**Elastic constant C33 and elastic constant C13 of crystals that contain arsenic, a worked exercise**

The elastic constant C33 and elastic constant C13 of 14 crystals that contain arsenic appear in the table that follows. They come from calculations with PET-MAD-S 1.6, carried out in UPET. We should add that the mean atomic mass comes from the formula of each crystal rather than from the calculations.

```
crystal      structure  mean atomic mass (u)  C33 (GPa)  C13 (GPa)
Al3AsN2           P3m1                 30.65        290        101
NbAs         NiAs type                 83.91        243        143
Al3SbAsN          P3m1                 48.61        183         52
AlBAs2           P-4m2                 46.91        180         53
GaAs          wurtzite                 72.32        142         26
AlGa4InAs6        P3m1                 72.52        139         28
CdSiAs2           P3m1                 72.58        123         37
Al6AsN5           P3m1                 25.57         90         64
NaScAg2As2       P-62m                 72.26         81         39
CdPtAs2            R3m                114.33         80         61
Al4Bi3As         P-4m2                101.22         76         36
LaCuAsCl           R3m                 78.21         75         27
Sn3As4          P6_3/m                 93.69         62         24
Ga2In2As3F3         R3                 65.08         36         18
```

At one end of the range of elastic constants C13 stands NbAs, with 143 GPa. At the other end is Ga2In2As3F3, with 18 GPa. The elastic constant C13 and the elastic constant C33 broadly rise together: the crystals with a higher elastic constant C13 are, for the most part, those with a higher elastic constant C33. Compare CdPtAs2 with GaAs: CdPtAs2 has the higher elastic constant C13, 61 GPa as against 26 GPa, and yet its elastic constant C33 (80 GPa) is lower than that of GaAs (142 GPa).